### Table of density of states near the Fermi level and maximum atomic spin moment for films that contain titanium

This memo reports density of states near the Fermi level and maximum atomic spin moment for 6 films that contain titanium. All values come from r2SCAN+rVV10 calculations in VASP. The crystal structures come from an earlier relaxation with PBEsol.

```json
[
  {"crystal": "TiFeRu2(110)", "crystal structure": "–", "film": "9 Å, Fe at the surface", "DOS within 0.2 eV of the Fermi level (states/eV per atom)": 0.586, "max. spin moment of an atom (μB)": 3.301},
  {"crystal": "TiTaSiGe(11-20)", "crystal structure": "–", "film": "7 Å, Ge at the surface", "DOS within 0.2 eV of the Fermi level (states/eV per atom)": 0.591, "max. spin moment of an atom (μB)": 0.554},
  {"crystal": "Hf2Ti9In(0001)", "crystal structure": "–", "film": "7 Å, Hf at the surface", "DOS within 0.2 eV of the Fermi level (states/eV per atom)": 1.207, "max. spin moment of an atom (μB)": 0.785},
  {"crystal": "TiNi2W(110)", "crystal structure": "P4/mmm", "film": "3.7 Å", "DOS within 0.2 eV of the Fermi level (states/eV per atom)": 1.085, "max. spin moment of an atom (μB)": 0.000},
  {"crystal": "TiTaO4(010)", "crystal structure": "Cmmm", "film": "10.1 Å", "DOS within 0.2 eV of the Fermi level (states/eV per atom)": 0.347, "max. spin moment of an atom (μB)": 0.625},
  {"crystal": "TiVSi2(100)", "crystal structure": "–", "film": "7 Å, V at the surface", "DOS within 0.2 eV of the Fermi level (states/eV per atom)": 0.832, "max. spin moment of an atom (μB)": 1.873}
]
```

The table shows no clear relation between the maximum atomic spin moment and the density of states near the Fermi level. TiFeRu2(110) has the largest maximum atomic spin moment in the table, at 3.301 μB, and TiNi2W(110) the smallest, at 0.000 μB.